### Calculated transverse speed of sound and longitudinal speed of sound for crystals that contain germanium

Below are the transverse speed of sound and longitudinal speed of sound of 11 crystals that contain germanium, all calculated with MACE-MPA-0 using MACE.

```
crystal             transverse speed of sound (km/s)  longitudinal speed of sound (km/s)
LaSi2Ge2 (P-3m1)                                 1.7                               4.016
CoPtGe2 (Pmn2_1)                                 2.3                               4.519
Si6GeSnC4 (P1)                                   3.7                               7.144
GeSnS2 (R-3m)                                    2.3                               4.602
Si4Ge3Sn3 (Imm2)                                 2.2                               4.556
ScInSiGeO7 (P1)                                  3.5                               6.905
NiPdIr2Ge4 (Pm)                                  2.2                               4.446
Co4PtGe (P-6m2)                                  2.1                               4.967
BaLi2GeSe4 (I-42m)                               2.0                               3.570
YMgGe (Cmcm)                                     3.1                               5.110
Nb3Si4Ge2C5 (Cm)                                 3.5                               6.250
```

Where the longitudinal speed of sound is higher, the transverse speed of sound is mostly higher too. The tendency does not hold for Co4PtGe and CoPtGe2. With 4.967 km/s against 4.519 km/s, Co4PtGe has the higher longitudinal speed of sound, but its transverse speed of sound, 2.1 km/s, is lower than that of CoPtGe2, 2.3 km/s. Of the crystals in the table, Si6GeSnC4 has the highest transverse speed of sound, at 3.7 km/s, and LaSi2Ge2 has the lowest transverse speed of sound, at 1.7 km/s.